### Table of crystals of space group P3m1 that contain arsenic with their formation energy and density of states near the Fermi level

The following table collects calculated formation energy and density of states near the Fermi level for 9 crystals of space group P3m1 that contain arsenic. We obtain them with PBE+D3(BJ) in VASP 6.6.1.

| crystal | formation energy (eV/atom) | DOS within 0.2 eV of the Fermi level (states/eV per atom) |
|---|---|---|
| SiPbAs2 | 0.138 | 0.13 |
| VAsH | 0.022 | 0.57 |
| InAuAsBr | -0.084 | 0.51 |
| InAuAsCl | -0.118 | 0.45 |
| TaAsI | -0.208 | 0.67 |
| VSbAs2Cl2 | -0.216 | 0.49 |
| TaSbAs2Cl2 | -0.240 | 0.78 |
| NbSbAs2Cl2 | -0.302 | 0.70 |
| VAsBr | -0.351 | 0.71 |

In most cases, a crystal with a higher formation energy shows a lower density of states near the Fermi level. VAsH runs against this tendency: its formation energy is higher than that of InAuAsCl (0.022 eV/atom against -0.118 eV/atom), yet its density of states near the Fermi level is higher (0.57 states/eV per atom against 0.45 states/eV per atom). The 3 crystals that contain antimony have a mean formation energy of -0.253 eV/atom, the others a mean of -0.100 eV/atom. The lowest formation energy belongs to VAsBr (-0.351 eV/atom), the highest formation energy to SiPbAs2 (0.138 eV/atom).